This data set lists the change in volume per atom and distance to the site's neighbours of 10 point defects in crystals that contain gallium, all calculated with PET-MAD-S 1.6+D3(BJ) in UPET 0.3.1.

| crystal | crystal structure | defect | change in volume (%) | mean distance to neighbours (Å) |
|---|---|---|---|---|
| Ga2In4As3P3 | P3m1 | 16.7% Se | 2.230 | 2.57 |
| Al2Ga3As5 | Cm | C-doped, cell of 30 atoms | -4.336 | 2.01 |
| Ga4As3P | P-43m | Si-doped, cell of 32 atoms | 0.480 | 2.37 |
| Ga2SbP | P-4m2 | As-doped, cell of 32 atoms | 0.718 | 2.48 |
| GaP | R-3m | Ge-doped, +0.75% biaxial strain in the (0001) plane, cell of 28 atoms | 0.117 | 2.37 |
| GaAs | zinc blende | P-doped, cell of 32 atoms | -0.741 | 2.38 |
| AlGa5P2N4 | Cm | 8.33% C | 0.238 | 1.98 |
| Y2ScGaN4 | R3m | Sr-doped, cell of 32 atoms | 1.188 | 2.49 |
| GaSb | wurtzite | 12.5% Te | 1.451 | 2.76 |
| Ga2AsP | P-4m2 | Sb-doped, cell of 32 atoms | 1.564 | 2.56 |

Among the crystals listed, the largest change in volume per atom belongs to Ga2In4As3P3 with 16.7% Se (2.230 %) and the smallest change in volume per atom to C-doped Al2Ga3As5 (-4.336 %). Across the table, crystals with a larger distance to the site's neighbours tend to have a larger change in volume per atom as well, although the trend is not strict. Set against AlGa5P2N4 with 8.33% C, P-doped GaAs breaks the pattern: with 2.38 Å its distance to the site's neighbours is larger than the 1.98 Å of AlGa5P2N4 with 8.33% C, but with -0.741 % its change in volume per atom is smaller than the 0.238 % of AlGa5P2N4 with 8.33% C.